Crystals that contain carbon, density and formation energy

This table holds calculated density and formation energy for 12 crystals that contain carbon. The method was PBEsol, and the program was GPAW. The mean atomic masses are fixed by the formulas and were not calculated.

```
crystal	structure	mean atomic mass (u)	density (g/cm³)	formation energy (eV/atom)
Si14SnC	P-42m	33	2.82	0.10
Si11Ge3C2	Cm	34	3.23	0.22
NbVC	P2_1/m	52	7.01	-0.47
Zr2Nb3CN4	Immm	53	7.93	-1.34
NbMnC	I-4m2	53	7.36	-0.08
Ba2Li2CS	P-6m2	55	4.30	-0.39
Nb3C2	P6_3/mmc	61	7.71	-0.43
Si3Ge3PbC	Cm	65	5.45	0.26
Ta3Nb3P4C2	P-3m1	81	9.45	-0.54
Hf5VC4	P-3m1	99	11.59	-0.63
Hf3Ta5C5	Cm	115	14.16	-0.71
Ta4BC	P4/nbm	124	15.85	-0.38
```

Broadly, formation energy falls as density rises. Ta4BC and Zr2Nb3CN4 go against this tendency. The density of Ta4BC is 15.85 g/cm³ and that of Zr2Nb3CN4 is 7.93 g/cm³, but the formation energy of Ta4BC, -0.38 eV/atom, is higher than that of Zr2Nb3CN4, -1.34 eV/atom.